# Crystals of space group Cm that contain sulfur compared by volume per atom, band gap and density

VASP 6.6.1 calculations at the r2SCAN level gave the volume per atom, band gap and density of the 13 crystals of space group Cm that contain sulfur listed here. Mean atomic masses are taken from the formula and were not calculated.

```
crystal          volume per atom (Å³)  mean atomic mass (u)  band gap (eV)  density (g/cm³)
Mg2SeS                          24.32                  39.9          3.592              2.7
Mg5TeSe2S2                      20.45                  47.1          2.338              3.8
Na4Se5S                         24.31                  51.9          0.916              3.5
Zn4Be2Cd3Hg3S12                 21.51                  66.8          1.175              5.2
Zr7HfS4                         20.27                  78.8          0.000              6.5
Cu4Hg2GePbSe2S6                 21.85                  80.3          0.000              6.1
Cd5HgSeS5                       26.14                  83.5          1.098              5.3
Ge3Sn2Te3S2                     27.19                  90.2          0.625              5.5
Cd6TeSe4S                       29.31                  95.8          0.856              5.4
HgPb3Se2S2                      32.84                 130.5          0.655              6.6
Hg6Se5S                         29.08                 135.9          0.000              7.8
Pb6TeSe3S2                      30.55                 139.3          0.691              7.6
Hg4Te2SeS                       31.59                 146.1          0.000              7.7
```

- As a rule, a larger volume per atom goes with a higher mean atomic mass in this table.
- Compare Mg2SeS and Zr7HfS4: the volume per atom is 24.32 Å³ against 20.27 Å³, the mean atomic mass 39.9 u against 78.8 u, so Mg2SeS combines a larger volume per atom with a mean atomic mass that is lower.
- The volume per atom averages 27.04 Å³ over the 10 crystals that contain selenium and 22.99 Å³ over all others.
- The volume per atom ranges from 20.27 Å³ for Zr7HfS4 to 32.84 Å³ for HgPb3Se2S2.